# Computed gap between filled and empty levels and maximum atomic spin moment of point defects in crystals that contain titanium

Using PBE+U in SIESTA, we calculated the gap between filled and empty levels and maximum atomic spin moment of 13 point defects in crystals that contain titanium, which the table below summarizes. Prior to these calculations, the structures were relaxed with PBEsol.

| crystal | crystal structure | defect | gap between filled and empty levels (eV) | max. spin moment of an atom (μB) |
|---|---|---|---|---|
| HfTiO4 | I-4m2 | Ga-doped, −1.6% biaxial strain in the (001) plane, cell of 30 atoms | 0.000 | 0.1 |
| ZrHfTi2O8 | Pm | Sb-doped, cell of 24 atoms | 0.463 | 0.3 |
| Ba2SrTi3O9 | Amm2 | Ti vacancy (site 1 of 3), cell of 29 atoms | 0.000 | 0.4 |
| MgTi2P2O10 | P2_1/c | P vacancy, cell of 29 atoms | 0.836 | 0.5 |
| TiO2 | Fd-3m | Cl-doped, cell of 24 atoms | 0.124 | 0.5 |
| TiZnO3 | R3c | 25% Al | 0.259 | 0.6 |
| ZrTiO4 | C2/m | N-doped, cell of 36 atoms | 0.921 | 0.6 |
| SrTiO3 | P4/mmm | N-doped, +1.5% biaxial strain in the (001) plane, cell of 30 atoms | 0.304 | 0.7 |
| HfTi3O8 | Cm | N-doped, cell of 36 atoms | 0.545 | 0.7 |
| BaTiO3 | R3m | 16.7% N | 0.000 | 0.8 |
| TiSi2O6 | C222 | 4.17% N | 0.524 | 0.8 |
| BaTiB2O6 | R-3 | V-doped, cell of 40 atoms | 1.860 | 1.0 |
| TiNi4GeO8 | F-43m | 12.5% N | 0.000 | 1.7 |

In this table, the gap between filled and empty levels and the maximum atomic spin moment vary largely independently of each other.